### Calculated mean nearest-neighbour distance and maximum zone-centre phonon frequency without LO shift for crystals of three elements

The table lists the mean nearest-neighbour distance and maximum zone-centre phonon frequency without LO shift of 19 crystals of three elements, calculated with PET-OMat-S in UPET 0.3.1. The formula alone fixes the mean atomic mass, so it is not a calculated result.

| crystal | mean atomic mass (u) | mean nearest-neighbour distance (Å) | max. phonon at Γ, no LO shift (cm⁻¹) |
|---|---|---|---|
| LiTaN2 (R-3m) | 54 | 1.9335 | 739.58 |
| LiInTe2 (P-4m2) | 94 | 2.7823 | 301.63 |
| HgSnS2 (P-4m2) | 96 | 2.6741 | 208.49 |
| NbNiSi2 (Pmm2) | 52 | 2.4164 | 441.71 |
| Ga4PN3 (Amm2) | 44 | 2.0344 | 572.46 |
| Mn2FeCo (F-43m) | 56 | 2.4474 | 252.69 |
| ZnCd3S4 (P3m1) | 66 | 2.4893 | 308.10 |
| Nb3W3C5 (Cm) | 81 | 2.1122 | 706.77 |
| LaRu2Si2 (I4/mmm) | 79 | 2.5686 | 381.72 |
| K3LuI6 (Fm-3m) | 105 | 3.3045 | 136.89 |
| HfWO2 (P-6) | 99 | 2.1458 | 492.84 |
| GaAuSn (I4mm) | 128 | 2.9004 | 128.13 |
| Ti4Nb4C5 (Cm) | 48 | 2.1412 | 672.70 |
| SiGe3Pb4 (Pm) | 134 | 2.6269 | 304.20 |
| SrMg2N2 (P-3m1) | 33 | 2.2961 | 474.54 |
| Si9Ge2Sn3 (R3m) | 54 | 2.4540 | 484.62 |
| FeNiGe2 (Pmn2_1) | 65 | 2.3506 | 288.38 |
| Ta3Si5Ge (C2) | 84 | 2.5861 | 394.65 |
| NiSiGe (P6_3/mmc) | 53 | 2.5446 | 285.03 |

The maximum zone-centre phonon frequency without LO shift ranges from 128.13 cm⁻¹ for GaAuSn to 739.58 cm⁻¹ for LiTaN2. A larger mean nearest-neighbour distance tends to go with a lower maximum zone-centre phonon frequency without LO shift.

Ta3Si5Ge breaks the pattern relative to Mn2FeCo. Its mean nearest-neighbour distance is larger (2.5861 Å against 2.4474 Å), and still its maximum zone-centre phonon frequency without LO shift is higher (394.65 cm⁻¹ against 252.69 cm⁻¹). LaRu2Si2 and FeNiGe2 also break the tendency: LaRu2Si2 has the larger mean nearest-neighbour distance (2.5686 Å against 2.3506 Å), yet its maximum zone-centre phonon frequency without LO shift is higher than that of FeNiGe2 (381.72 cm⁻¹ against 288.38 cm⁻¹).